Values of formation energy and maximum atomic spin moment for crystals that contain oxygen

For 11 crystals that contain oxygen, the formation energy and maximum atomic spin moment were computed with PBE+U using VASP 6.6.1, and the results are given in the table.

```
crystal      structure  formation energy (eV/atom)  max. spin moment of an atom (μB)
BaMn2As2O8         R-3                      −2.212                               4.6
K4V5O12          P-3m1                      −2.319                               2.2
VAg8O6          P6_3cm                      −0.693                               0.0
Mg2Zr2Cr2O9      P-3c1                      −3.126                               2.9
LuNi2O4           C2/m                      −2.097                               1.7
SrGaFeO4          Pnma                      −2.311                               4.3
VAuO4             C2/c                      −1.549                               0.0
V3Ge2O8         P2_1/c                      −2.268                               2.7
GdTaO4            P2/c                      −3.696                               6.8
K2Nb4Co2O13       C2/m                      −2.644                               2.7
Ga2Co2Sb2O9       Pbam                      −1.762                               0.0
```

Among these crystals, VAg8O6 shows the highest formation energy (−0.693 eV/atom), while GdTaO4 shows the lowest (−3.696 eV/atom). Across the table, the formation energy is usually lower where the maximum atomic spin moment is larger.

Compared with K2Nb4Co2O13, BaMn2As2O8 has a larger maximum atomic spin moment (4.6 μB versus 2.7 μB) but a higher formation energy (−2.212 eV/atom versus −2.644 eV/atom), contrary to the general pattern. Taken as a group, the 4 crystals that contain vanadium average −1.707 eV/atom in formation energy. The others average −2.550 eV/atom.